Below are maximum atomic spin moment and gap between filled and empty levels of 17 nitrogen-doped crystals. All values were calculated with PBEsol in the unnamed plane-wave code.

```
crystal    crystal structure                                                                defect  max. spin moment of an atom (μB)  gap between filled and empty levels (eV)
BaGeB2O6                 R-3                                             N-doped, cell of 40 atoms                             0.464                                      1.19
TaSbO5                    Pm                                             N-doped, cell of 28 atoms                             0.673                                      1.09
AlGaO3                    Cc                                             N-doped, cell of 40 atoms                             0.568                                      0.92
HfGeO4                I4_1/a                                             N-doped, cell of 24 atoms                             0.518                                      0.77
TiO2                    Pbcn                                             N-doped, cell of 24 atoms                             0.540                                      0.71
Ta3NbO10                Amm2                                             N-doped, cell of 28 atoms                             0.514                                      0.63
Li7BiO6                   R3                                             N-doped, cell of 28 atoms                             0.616                                      0.60
CdSO4                 Pmn2_1                                             N-doped, cell of 24 atoms                             0.452                                      0.54
Al4SnO8                 C2/m                                             N-doped, cell of 39 atoms                             0.439                                      0.46
KNaTa2O6              P4/mmm                                             N-doped, cell of 40 atoms                             0.521                                      0.31
La2O3                   C2/m  N-doped, −4.5% biaxial strain in the (11-20) plane, cell of 25 atoms                             0.689                                      0.18
WSeS                       –                                      N-doped, sheet, cell of 36 atoms                             0.202                                      0.13
CaV2O5                  Pmmn                                             N-doped, cell of 32 atoms                             0.733                                      0.09
MgS                   P6_3mc                                             N-doped, cell of 48 atoms                             0.449                                      0.03
ScInCu2O4               C2/m   N-doped, −0.75% biaxial strain in the (001) plane, cell of 32 atoms                             0.145                                      0.00
Ba2ZrTiO6               P4mm                                             N-doped, cell of 40 atoms                             0.493                                      0.00
NiMoO4                  P2/c                                             N-doped, cell of 24 atoms                             1.411                                      0.00
```

Here the maximum atomic spin moment says little about the gap between filled and empty levels.